The table below lists the defect formation energy, maximum shift of a host atom and outward shift of the neighbours of 8 point defects in crystals that contain oxygen, all calculated with LDA in VASP.

```json
[
  {"crystal": "HfTi2VO8", "crystal structure": "Cmmm", "defect": "O vacancy (next to 2 Ti and 1 V), cell of 23 atoms", "defect formation energy (eV)": 4.835, "max. shift of a host atom (Å)": 0.399, "mean outward shift of neighbours (Å)": 0.348},
  {"crystal": "Mg7ZnO8", "crystal structure": "Cmmm", "defect": "Mg vacancy (site 3 of 3), cell of 31 atoms", "defect formation energy (eV)": 8.130, "max. shift of a host atom (Å)": 0.204, "mean outward shift of neighbours (Å)": 0.141},
  {"crystal": "ZrPbBi2O6", "crystal structure": "R3", "defect": "Pb-on-Bi antisite (site 2 of 2), cell of 30 atoms", "defect formation energy (eV)": 0.808, "max. shift of a host atom (Å)": 0.264, "mean outward shift of neighbours (Å)": 0.136},
  {"crystal": "AgTcO4", "crystal structure": "I4_1/a", "defect": "Ag vacancy, cell of 23 atoms", "defect formation energy (eV)": 1.556, "max. shift of a host atom (Å)": 0.090, "mean outward shift of neighbours (Å)": 0.062},
  {"crystal": "Li3ClO", "crystal structure": "Pm-3m", "defect": "O vacancy, cell of 39 atoms", "defect formation energy (eV)": 7.447, "max. shift of a host atom (Å)": 0.060, "mean outward shift of neighbours (Å)": 0.060},
  {"crystal": "Mg2ZnO3", "crystal structure": "P-3m1", "defect": "O vacancy (next to 6 Mg), +1.2% biaxial strain in the (0001) plane, cell of 23 atoms", "defect formation energy (eV)": 7.428, "max. shift of a host atom (Å)": 0.017, "mean outward shift of neighbours (Å)": 0.017},
  {"crystal": "MgO", "crystal structure": "rock salt", "defect": "O vacancy, cell of 53 atoms", "defect formation energy (eV)": 7.559, "max. shift of a host atom (Å)": 0.010, "mean outward shift of neighbours (Å)": 0.010},
  {"crystal": "SrTiO3", "crystal structure": "cubic perovskite", "defect": "Ti-on-Sr antisite, cell of 40 atoms", "defect formation energy (eV)": 5.353, "max. shift of a host atom (Å)": 0.064, "mean outward shift of neighbours (Å)": -0.064}
]
```

As a general pattern, the maximum shift of a host atom tends to be larger where the outward shift of the neighbours is larger. Some crystals may not follow it. Not every pair follows it. Compare the O vacancy in Mg2ZnO3 and the Ti-on-Sr antisite in SrTiO3: the outward shift of the neighbours of the O vacancy in Mg2ZnO3 is 0.017 Å, that of the Ti-on-Sr antisite in SrTiO3 is -0.064 Å, but for the maximum shift of a host atom we find 0.017 Å for the O vacancy in Mg2ZnO3 and 0.064 Å for the Ti-on-Sr antisite in SrTiO3, so the maximum shift of a host atom of the O vacancy in Mg2ZnO3 is smaller. The largest outward shift of the neighbours belongs to the O vacancy in HfTi2VO8, at 0.348 Å. At the other end sits the Ti-on-Sr antisite in SrTiO3, whose outward shift of the neighbours of -0.064 Å is the smallest in the table. A note on the defects: they are neutral, and their energies are for atoms exchanged with the pure elements.